# A table of calculated transverse speed of sound and electron–phonon coupling constant for crystals that contain nitrogen

We calculated the transverse speed of sound and electron–phonon coupling constant of 9 crystals that contain nitrogen with PBEsol, using the unnamed code, and collected the results in the table below.

```json
[
  {"crystal": "TiTa3N2 (P3m1)", "transverse speed of sound (km/s)": 3.066, "electron–phonon coupling λ": 0.483},
  {"crystal": "TaVN (P3m1)", "transverse speed of sound (km/s)": 3.476, "electron–phonon coupling λ": 0.363},
  {"crystal": "TiMoN (I4_1md)", "transverse speed of sound (km/s)": 3.485, "electron–phonon coupling λ": 0.968},
  {"crystal": "ZrTaCN (P3m1)", "transverse speed of sound (km/s)": 3.940, "electron–phonon coupling λ": 0.330},
  {"crystal": "TaW2CN2 (Cm)", "transverse speed of sound (km/s)": 4.003, "electron–phonon coupling λ": 0.442},
  {"crystal": "HfNbN2 (Pmm2)", "transverse speed of sound (km/s)": 4.048, "electron–phonon coupling λ": 0.454},
  {"crystal": "HfNb5N6 (P-6m2)", "transverse speed of sound (km/s)": 4.623, "electron–phonon coupling λ": 0.251},
  {"crystal": "TaNb5N6 (P-6m2)", "transverse speed of sound (km/s)": 4.740, "electron–phonon coupling λ": 0.191},
  {"crystal": "TiVCN (P3m1)", "transverse speed of sound (km/s)": 5.211, "electron–phonon coupling λ": 0.299}
]
```

Among these crystals, the electron–phonon coupling constant was largest for TiMoN, with 0.968, and smallest for TaNb5N6, with 0.191. A larger electron–phonon coupling constant was, as a rule, accompanied by a lower transverse speed of sound. Against this tendency, the electron–phonon coupling constant of HfNbN2 (0.454) exceeded that of TaVN (0.363), while the transverse speed of sound of HfNbN2, at 4.048 km/s, was higher than that of TaVN, at 3.476 km/s. Grouping the crystals showed a mean electron–phonon coupling constant of 0.583 for the 3 that contain titanium, against 0.339 for all others.